# Computed mean nearest-neighbour distance and minimum direct gap of selected crystals of three elements

Using VASP 6.6.1 with LAK, the mean nearest-neighbour distance and minimum direct gap of 13 crystals of three elements were calculated, and they are listed in the following table.

| crystal | structure | mean nearest-neighbour distance (Å) | minimum direct gap (eV) |
|---|---|---|---|
| LuScF6 | P2/m | 2.1387 | 6.360 |
| CaHfO3 | cubic perovskite | 2.2142 | 4.879 |
| CaSb2O6 | P-31m | 2.0428 | 4.057 |
| HfSnO4 | Pnc2 | 2.0338 | 3.904 |
| ScTaO4 | P2_1 | 2.0244 | 3.848 |
| AgBiF4 | Pmn2_1 | 2.3675 | 2.668 |
| Ba4Se3S | Pm-3m | 3.3290 | 2.581 |
| Ca4PdO6 | R-3c | 2.1763 | 2.247 |
| TiPtSi | half-Heusler | 2.5564 | 2.120 |
| ZrSiO4 | Cmmm | 1.8534 | 2.035 |
| AlSbN2 | Pmc2_1 | 1.9135 | 1.461 |
| SnPb2S3 | P-3m1 | 3.0085 | 0.829 |
| CdHg3S4 | R3m | 2.6061 | 0.252 |

Comparing the mean nearest-neighbour distance with the minimum direct gap across the table reveals no clear pattern. The minimum direct gap of LuScF6, 6.360 eV, is the largest value in the table, and that of CdHg3S4, 0.252 eV, is the smallest.